For 9 crystals of the NiAs type, the elastic constant C13 and c-axis Drude plasma energy have been calculated with r2SCAN, using the unnamed plane-wave code. The results are collected in the table below.

\begin{tabular}{lrr}
\hline
crystal & C13 (GPa) & c-axis Drude plasma energy (eV) \\
\hline
TaN & 173.24 & 4.5 \\
NbC & 169.78 & 7.4 \\
NbN & 163.90 & 3.5 \\
NbAs & 138.71 & 2.4 \\
ZrN & 121.28 & 6.6 \\
NiS & 104.04 & 5.6 \\
NiSe & 91.57 & 6.0 \\
NiTe & 71.93 & 6.6 \\
ScTe & 60.08 & 3.9 \\
\hline
\end{tabular}

- At the upper end of the range, NbC reaches a c-axis Drude plasma energy of 7.4 eV. At the lower end stands NbAs, with 2.4 eV.
- No clear relation between c-axis Drude plasma energy and elastic constant C13 is apparent in this table.
- The c-axis Drude plasma energy increases steadily along the series NiS 5.6 eV, NiSe 6.0 eV, NiTe 6.6 eV, in which one element is replaced by the next heavier member of its group.